**Calculated electron affinity, ionisation energy and band gap of films that contain oxygen**

Here we summarize WC calculations in GPAW 26.7.0 of the electron affinity, ionisation energy and band gap for 9 films that contain oxygen. We took the structures as relaxed with r2SCAN and did not relax them again.

| crystal | crystal structure | film | electron affinity (eV) | ionisation energy (eV) | band gap (eV) |
|---|---|---|---|---|---|
| MgZnO2(010) | Pmc2_1 | 16.8 Å | 3.389 | 5.05 | 1.66 |
| GeO2(0001) | P3_221 | 9.5 Å | 4.573 | 8.21 | 3.64 |
| Li5AlO4(010) | Pmmn | 6.4 Å | 1.550 | 4.73 | 3.18 |
| RbO(100) | Immm | 10.4 Å | 1.024 | 2.05 | 1.03 |
| CaWO4(101) | I4_1/a | 4.7 Å | 2.449 | 7.25 | 4.80 |
| SiO2(0001) | P3_221 | 5.5 Å | 4.250 | 8.03 | 3.78 |
| ZrGeO4(010) | P2_1/c | 4.7 Å | 4.568 | 7.49 | 2.92 |
| TiO2(001) | Pnma | 4.5 Å | 4.221 | 6.28 | 2.06 |
| SiGeO4(010) | Cmmm | 9.2 Å | 5.385 | 7.55 | 2.16 |

If you sort the crystals by ionisation energy, the electron affinity mostly increases along with it, though a few crystals break the pattern. The trend does not hold for GeO2(0001) and SiGeO4(010). With 8.21 eV against 7.55 eV, GeO2(0001) has the higher ionisation energy, and still its electron affinity, at 4.573 eV, is smaller than that of SiGeO4(010), at 5.385 eV. Crystals that contain germanium, 3 in this table, average 4.842 eV in electron affinity, while the others average 2.814 eV. The electron affinity is largest for SiGeO4(010), with 5.385 eV, and smallest for RbO(100), with 1.024 eV.